Entries: 13 crystals that contain silicon. Columns: volume per atom and density, as calculated with AM05 in VASP.

```
crystal,volume per atom (Å³),density (g/cm³)
TaSiGe (I4mm),15.1,10.3
HfNi2Si2 (I4/mmm),13.2,8.9
WSiGe (Amm2),14.0,11.2
Zr2SiGeO8 (I-4),10.2,5.6
Zr3Co3Si2Ge (P-6),14.5,7.4
NiSi2 (fluorite),13.0,4.9
CaCu2Si2 (I4/mmm),15.8,4.7
MgZnSi (half-Heusler),18.4,3.5
Si3Ge4Sn (Fmm2),23.2,4.4
W2Si (I4/mcm),14.2,15.5
SiB6 (Pm-3m),9.9,2.2
NiRuSi4 (P4/mmm),13.8,5.5
Si2GeC (Cm),14.9,3.9
```

Of all entries, Si3Ge4Sn has the largest volume per atom at 23.2 Å³, while SiB6 has the smallest at 9.9 Å³. The volume per atom and the density show no clear relation in this table. Density in g/cm³ equals mean atomic mass in u over volume per atom in Å³, times 1.6605. TaSiGe (volume per atom 15.1 Å³, density 10.3 g/cm³) and Si2GeC (volume per atom 14.9 Å³, density 3.9 g/cm³) match in volume per atom but not in density.